Surface energy and mean nearest-neighbour distance of films that contain oxygen

Below are 11 films that contain oxygen. Their surface energy and mean nearest-neighbour distance come from calculations with MACE-MPA-0 in MACE.

\begin{tabular}{lrrrr}
\hline
crystal & crystal structure & film & surface energy (J/m²) & mean nearest-neighbour distance (Å) \\
\hline
Mg2ZnO3(10-10) & P-3m1 & 10.4 Å & 2.27 & 2.015 \\
OsO2(001) & rutile & 8.0 Å & 1.98 & 1.896 \\
MgZnO2(11-20) & R-3m & 4.6 Å & 1.79 & 2.055 \\
Al2O3(11-20) & R3m & 10.6 Å & 1.37 & 1.818 \\
Y2O3(001) & P-42\_1c & 8.8 Å & 1.28 & 2.112 \\
HfO2(100) & I4\_1/amd & 6.0 Å & 1.02 & 1.998 \\
ZnO(110) & P4\_2/mnm & 17.6 Å & 0.88 & 1.954 \\
GeSnO4(001) & P2/c & 5.1 Å & 0.85 & 1.814 \\
Hf3WO8(010) & Cmmm & 6.9 Å & 0.80 & 2.001 \\
CdO(110) & zinc blende & 10.7 Å & 0.71 & 2.184 \\
CoCuO4(100) & Cmmm & 9.1 Å & 0.65 & 1.843 \\
\hline
\end{tabular}

The mean nearest-neighbour distance is largest for CdO(110), at 2.184 Å. It is smallest for GeSnO4(001), at 1.814 Å. We see no clear link between the mean nearest-neighbour distance and the surface energy here.